Listed below are 14 films with (0001) faces, each with its density of states near the Fermi level and mean nearest-neighbour distance, all calculated with LDA as implemented in VASP.

```
crystal	crystal structure	film	DOS within 0.2 eV of the Fermi level (states/eV per atom)	mean nearest-neighbour distance (Å)
Al3Ni2(0001)	P-3m1	9.8 Å	0.3	2.379
Ag(0001)	P6_3/mmc	11.7 Å	0.3	2.818
LiHg3(0001)	P6_3/mmc	9.4 Å	0.3	2.940
In2Ni2Ge(0001)	–	10 Å, Ge at the surface	0.4	2.503
GaIn2Ni2(0001)	–	10 Å, Ga at the surface	0.4	2.493
Ge(0001)	hcp	12.5 Å	0.5	2.890
AlCoW(0001)	P3_112	4.3 Å	0.7	2.432
Pb(0001)	hcp	8.8 Å	0.9	3.410
Hf(0001)	P6/mmm	7.1 Å	1.0	2.830
Mn3Ga(0001)	P6_3/mmc	8.1 Å	1.3	2.354
Ti(0001)	hcp	20.4 Å	1.3	2.748
Ti3Pb(0001)	P6_3/mmc	9.4 Å	1.5	2.750
La3Sc(0001)	P6_3/mmc	14.2 Å	2.0	3.365
Ni(0001)	–	8 Å, Ni at the surface	2.0	2.409
```

In these data, knowledge of the mean nearest-neighbour distance gives little indication of the density of states near the Fermi level. Although the mean nearest-neighbour distance of Al3Ni2(0001) (2.379 Å) is close to that of Ni(0001) (2.409 Å), their density of states near the Fermi level differs markedly: 0.3 states/eV per atom against 2.0 states/eV per atom.